**Computed band gaps for crystals of space group I-4m2**

For 12 crystals of space group I-4m2, the table gives the band gaps. The calculations used rSCAN as implemented in GPAW 26.7.0. Structural relaxation had been done with PBEsol before these calculations. The column for mean atomic mass is derived from the formula alone.

\begin{tabular}{lrr}
\hline
crystal & mean atomic mass (u) & band gap (eV) \\
\hline
Sc2H2C & 21 & 0.933 \\
TiNbO4 & 34 & 0.000 \\
AlGa2PN2 & 38 & 0.539 \\
AlGa2P3 & 43 & 1.916 \\
Al2GaAsP2 & 43 & 1.843 \\
AlGa2AsP2 & 51 & 1.770 \\
Al2GaSbP2 & 51 & 1.272 \\
NbAl2Ru & 62 & 0.000 \\
AlGa2Sb2P & 73 & 0.775 \\
In3As2P & 88 & 0.386 \\
BeHg2SeS2 & 92 & 0.560 \\
Hg2PbSeS2 & 125 & 0.786 \\
\hline
\end{tabular}

Averaged over the 6 crystals that contain gallium, the band gap is 1.353 eV. The other crystals average 0.444 eV. The band gap shows no clear trend with the mean atomic mass.